The table lists the shear modulus, density of states near the Fermi level and volume per atom of 7 crystals that contain platinum, calculated with r2SCAN+rVV10 in VASP 6.6.1. The mean atomic mass is not a calculated result. It follows from the chemical formula.

| crystal | shear modulus (GPa) | DOS within 0.2 eV of the Fermi level (states/eV per atom) | volume per atom (Å³) | mean atomic mass (u) |
|---|---|---|---|---|
| ScPt3 (Cu3Au type) | 105.3 | 0.655 | 15.670 | 157.5 |
| MnPt3 (Cu3Au type) | 101.2 | 0.702 | 14.852 | 160.0 |
| InPt3 (Cu3Au type) | 74.8 | 0.722 | 16.092 | 175.0 |
| CdPt3 (Cu3Au type) | 60.8 | 0.882 | 15.991 | 174.4 |
| PtTeSe (P3m1) | 34.2 | 0.287 | 22.703 | 133.9 |
| PtTe2 (CdI2 type) | 34.2 | 0.388 | 25.050 | 150.1 |
| PtSe2 (CdI2 type) | 29.0 | 0.137 | 21.252 | 117.7 |

A higher shear modulus tends to come with a smaller volume per atom. Compare PtTe2 and PtSe2. With 34.2 GPa, the shear modulus of PtTe2 is higher than the 29.0 GPa of PtSe2, yet its volume per atom, 25.050 Å³, is larger than 21.252 Å³.